## Results for crystals that contain phosphorus: formation energy, maximum zone-centre phonon frequency without LO shift and volume per atom

For 9 crystals that contain phosphorus, the table lists formation energy, maximum zone-centre phonon frequency without LO shift and volume per atom. These are calculated values, obtained with SevenNet-0 in SevenNet. The mean atomic mass follows from the formula alone and needs no calculation of this kind.

```
crystal    structure  formation energy (eV/atom)  mean atomic mass (u)  max. phonon at Γ, no LO shift (cm⁻¹)  volume per atom (Å³)
Al4As3P           Cm                       -0.53                  45.5                                   384                22.785
Y2CuPSe2       I-4m2                       -1.03                  71.7                                   272                29.183
Nb4P3C          Pmmm                       -0.77                  59.6                                   468                15.142
Ni3Si5P         P3m1                       -0.35                  38.6                                   370                13.380
AlGaSbP         P3m1                       -0.30                  62.4                                   354                24.600
Gd2GaAu2P      P-6m2                       -0.90                 134.9                                   237                21.459
InBPN           P3m1                       -0.15                  42.7                                   780                14.040
AlIn4BiP4         Cm                       -0.19                  81.9                                   397                27.458
TaWMoP3           R3                       -0.67                  92.3                                   323                14.955
```

The formation energy ranges from -1.03 eV/atom for Y2CuPSe2 up to -0.15 eV/atom for InBPN. In most cases a higher maximum zone-centre phonon frequency without LO shift goes with a higher formation energy, although there are exceptions. The trend breaks down for Nb4P3C and AlGaSbP. Although Nb4P3C has the higher maximum zone-centre phonon frequency without LO shift of the two (468 cm⁻¹ and 354 cm⁻¹), its formation energy is lower than that of AlGaSbP (-0.77 eV/atom and -0.30 eV/atom). The 3 crystals that contain aluminium have a mean formation energy of -0.34 eV/atom, compared with -0.65 eV/atom for the rest.